For 9 crystals of space group P-62m that contain selenium, we calculated the lattice parameter a, band gap and density with PBEsol, using Quantum ESPRESSO. The results are collected in the table that follows. As a rule, PBEsol underestimates band gaps compared with measurement.

| crystal | a (Å) | band gap (eV) | density (g/cm³) |
|---|---|---|---|
| Sc3Se3N | 6.641 | 0.000 | 4.720 |
| V3P2Se3 | 6.926 | 0.000 | 5.969 |
| V3As2Se3 | 7.016 | 0.000 | 6.559 |
| V3Sb2Se3 | 7.163 | 0.000 | 6.763 |
| K5AgSe3 | 8.800 | 1.052 | 2.803 |
| K5NaSe3 | 8.844 | 1.164 | 2.399 |
| KSe | 8.852 | 0.592 | 2.957 |
| Rb5NaSe3 | 9.193 | 1.079 | 3.185 |
| Cs5NaSe3 | 9.498 | 1.213 | 3.888 |

The lattice parameter a ranges from 6.641 Å for Sc3Se3N up to 9.498 Å for Cs5NaSe3. There is a general tendency in the table for a larger lattice parameter a to go along with a larger band gap. The tendency does not hold everywhere. Compared with K5AgSe3, KSe has a larger lattice parameter a (8.852 Å against 8.800 Å) but a smaller band gap (0.592 eV against 1.052 eV). Compare K5NaSe3 and KSe. Their lattice parameter a hardly differs, at 8.844 Å and 8.852 Å, while their band gap is clearly apart, at 1.164 eV and 0.592 eV. Consider K5NaSe3 8.844 Å, Rb5NaSe3 9.193 Å, Cs5NaSe3 9.498 Å. As one element is replaced by the next heavier member of its group, the lattice parameter a increases each time. On average, the lattice parameter a is 9.178 Å for the 3 crystals that contain sodium and 7.566 Å for the remaining ones.